Consider the 7 crystals of space group Pm in the table below, whose density, mean nearest-neighbour distance and density of states near the Fermi level have been obtained from LDA calculations run in VASP 6.6.1. The mean atomic mass is fixed by the formula, so it is not among the calculated results. We should expect the volumes from LDA to be slightly too small and the densities correspondingly slightly too high.

| crystal | density (g/cm³) | mean nearest-neighbour distance (Å) | DOS within 0.2 eV of the Fermi level (states/eV per atom) | mean atomic mass (u) |
|---|---|---|---|---|
| Mn3Re3Sn2 | 14.066 | 2.51 | 0.82 | 120 |
| FeCoPt2B4 | 12.469 | 1.95 | 0.24 | 69 |
| NiPdPt2Si4 | 9.986 | 2.36 | 0.26 | 83 |
| TiPdPt2Si4 | 9.248 | 2.44 | 0.58 | 82 |
| Zr2TaWSi4 | 8.773 | 2.54 | 0.59 | 82 |
| NiPd2PtSi4 | 8.715 | 2.36 | 0.26 | 72 |
| Al2Cu3Ag3 | 8.608 | 2.57 | 0.27 | 71 |

If we order the crystals by mean nearest-neighbour distance, the density of states near the Fermi level mostly increases along the list, so a larger mean nearest-neighbour distance tends to come with a higher density of states near the Fermi level. One exception is Al2Cu3Ag3 compared with Mn3Re3Sn2. Its mean nearest-neighbour distance of 2.57 Å exceeds the 2.51 Å of Mn3Re3Sn2, while its density of states near the Fermi level of 0.27 states/eV per atom is lower than the 0.82 states/eV per atom of Mn3Re3Sn2.

If we split the table, the 4 crystals that contain platinum come to a mean density of states near the Fermi level of 0.33 states/eV per atom, and the remaining ones to 0.56 states/eV per atom. The density of states near the Fermi level ranges from 0.24 states/eV per atom for FeCoPt2B4 up to 0.82 states/eV per atom for Mn3Re3Sn2.